**Calculated mean nearest-neighbour distance and surface energy of films with (100) faces that contain boron**

We calculated the mean nearest-neighbour distance and surface energy of 16 films with (100) faces that contain boron with MACE-MPA-0, running MACE, and the values are set out in the table below.

\begin{tabular}{lrrrr}
\hline
crystal & crystal structure & film & mean nearest-neighbour distance (Å) & surface energy (J/m²) \\
\hline
CaGeBP(100) & P4/nmm & 10.0 Å & 2.1935 & 0.6 \\
Co2W2BAs(100) & Pmn2\_1 & 3.4 Å & 2.1835 & 2.2 \\
Nb3B2(100) & P4/mbm & 12.4 Å & 2.1758 & 2.7 \\
LaNiBP(100) & P4/nmm & 6.0 Å & 2.1599 & 1.1 \\
ScNbB2(100) & Pmn2\_1 & 6.3 Å & 2.0565 & 2.3 \\
Cr2AlB2(100) & Cmmm & 7.3 Å & 2.0034 & 3.0 \\
NiB(100) & Cmcm & 7.2 Å & 1.9262 & 2.8 \\
V3B4(100) & Immm & 5.9 Å & 1.9190 & 3.7 \\
MnFeB2(100) & Pmn2\_1 & 8.9 Å & 1.9167 & 2.8 \\
LaNiBN(100) & P4/nmm & 7.4 Å & 1.8562 & 1.4 \\
LuNi2B2C(100) & I4/mmm & 6.9 Å & 1.8366 & 2.0 \\
FeB2(100) & Pnma & 9.6 Å & 1.8057 & 1.8 \\
MnCrB8(100) & C2/m & 8.1 Å & 1.7562 & 3.6 \\
Zn2AgBO4(100) & I-42m & 7.1 Å & 1.7077 & 1.2 \\
Al2BN3(100) & Cmc2\_1 & 4.5 Å & 1.6778 & 2.4 \\
BSbO4(100) & I-4 & 12.0 Å & 1.5309 & 1.0 \\
\hline
\end{tabular}

The surface energy ranged from 0.6 J/m² for CaGeBP(100) to 3.7 J/m² for V3B4(100). Between the mean nearest-neighbour distance and the surface energy, no clear relation could be made out for these crystals.